Below are 8 crystals that contain oxygen with their Debye temperature, formation energy and volume per atom. All values were calculated with SevenNet-l3i5 using SevenNet 0.13.0.

\begin{tabular}{lrrrr}
\hline
crystal & structure & elastic Debye temperature (K) & formation energy (eV/atom) & volume per atom (Å³) \\
\hline
SiGeSn2O8 & Cmm2 & 649.05 & -1.7985 & 10.65 \\
Mg3ScGaO6 & R3m & 581.47 & -2.6695 & 11.86 \\
LuAl4In3O12 & R3 & 568.03 & -2.5024 & 10.51 \\
Ba2ZrHfO6 & P4/mmm & 486.21 & -3.3062 & 15.13 \\
Mg2Zn3CdO6 & R3 & 394.16 & -1.7562 & 13.02 \\
BaHf2PbO6 & Pmm2 & 393.84 & -2.9702 & 14.73 \\
CaHf2O5 & Cmcm & 387.90 & -3.4413 & 14.72 \\
TlAu7O4 & C2/m & 99.33 & -0.1147 & 19.04 \\
\hline
\end{tabular}

The highest formation energy belongs to TlAu7O4 and the lowest formation energy to CaHf2O5. The data show no evident relation between the formation energy and the volume per atom. The mean formation energy is -3.2392 eV/atom over the 3 crystals that contain hafnium and -1.7683 eV/atom over the remainder.